Debye temperature, elastic constant C11 and mean nearest-neighbour distance of crystals that contain cobalt

The following table gives Debye temperature, elastic constant C11 and mean nearest-neighbour distance for 6 crystals that contain cobalt, as calculated by SIESTA at the LDA level.

```
crystal      structure  elastic Debye temperature (K)  C11 (GPa)  mean nearest-neighbour distance (Å)
TaCo6W           P-6m2                            509        542                                 2.44
LiSc2Co        Heusler                            363        164                                 2.70
Zr4CoIr3Sb4      P-43m                            341        284                                 2.65
Ga2CoRu        Heusler                            444        328                                 2.52
CoSn            P6/mmm                            397        265                                 2.57
Hf4CoIr3Sb4      P-43m                            311        290                                 2.63
```

Mean nearest-neighbour distance ranges from 2.44 Å for TaCo6W to 2.70 Å for LiSc2Co. Crystals with a higher elastic constant C11 tend to have a smaller mean nearest-neighbour distance. Zr4CoIr3Sb4 departs from the tendency relative to CoSn: elastic constant C11 284 GPa against 265 GPa, mean nearest-neighbour distance 2.65 Å against 2.57 Å. Its mean nearest-neighbour distance is thus larger although its elastic constant C11 is higher.